PBEsol calculations in VASP supply the maximum atomic spin moment, degree of spin polarisation near the Fermi level, formation energy and volume per atom for the 8 crystals that contain manganese of this table.

| crystal | structure | max. spin moment of an atom (μB) | degree of spin polarisation (%) | formation energy (eV/atom) | volume per atom (Å³) |
|---|---|---|---|---|---|
| NaScMn4As4 | C2/m | 1.9 | 24.7 | -0.3840 | 15.5 |
| HfMnSi2 | Pmn2_1 | 1.1 | 51.6 | -0.6047 | 14.0 |
| MnCrF4 | Cmmm | 4.5 | 100.0 | -2.1771 | 12.5 |
| Mn2Co3Pt | Cmmm | 2.8 | 0.5 | 0.0587 | 11.8 |
| Mn3InN | Pm-3m | 1.1 | 29.4 | -0.2526 | 11.2 |
| Mn6AlSnC2 | P4/mmm | 1.2 | 41.9 | -0.1851 | 11.0 |
| NdMnO3 | cubic perovskite | 3.1 | 85.6 | -2.5806 | 10.9 |
| MnMoB8 | P2/m | 0.6 | 18.3 | -0.2491 | 7.8 |

As a rule, the formation energy is lower where the degree of spin polarisation near the Fermi level is higher, with some exceptions. Mn6AlSnC2 has a higher degree of spin polarisation near the Fermi level than NaScMn4As4 (41.9 % against 24.7 %). Its formation energy, at -0.1851 eV/atom, is nevertheless higher than the -0.3840 eV/atom of NaScMn4As4. Mn2Co3Pt has the highest formation energy in the table (0.0587 eV/atom). The lowest belongs to NdMnO3 (-2.5806 eV/atom).